**Table: mean nearest-neighbour distance and Fermi velocity for crystals that contain niobium**

Below are 7 crystals that contain niobium with their mean nearest-neighbour distance and Fermi velocity. The values were calculated with r2SCAN+SOC, using the unnamed code. The mean atomic mass is not an output of the calculations but is fixed by the formula.

| crystal | structure | mean atomic mass (u) | mean nearest-neighbour distance (Å) | mean Fermi velocity (×10⁵ m/s) |
|---|---|---|---|---|
| Nb3W | Fm-3m | 116 | 2.824 | 5.89 |
| TiTaNb2 | Heusler | 104 | 2.846 | 4.13 |
| NbMo | Cmmm | 94 | 2.767 | 7.78 |
| Nb3Mo | Fm-3m | 94 | 2.820 | 5.84 |
| NbS | NiAs type | 62 | 2.524 | 5.34 |
| NbP | WC type | 62 | 2.544 | 3.75 |
| TiNbN2 | Pmm2 | 42 | 2.176 | 2.87 |

In most cases, the crystal with the higher mean atomic mass also has the larger mean nearest-neighbour distance. Compare Nb3W with TiTaNb2: mean atomic mass 116 u against 104 u, mean nearest-neighbour distance 2.824 Å against 2.846 Å. The mean atomic mass of Nb3W is higher, and still its mean nearest-neighbour distance is smaller. TiTaNb2 has the largest mean nearest-neighbour distance in the table (2.846 Å). The smallest mean nearest-neighbour distance belongs to TiNbN2 (2.176 Å).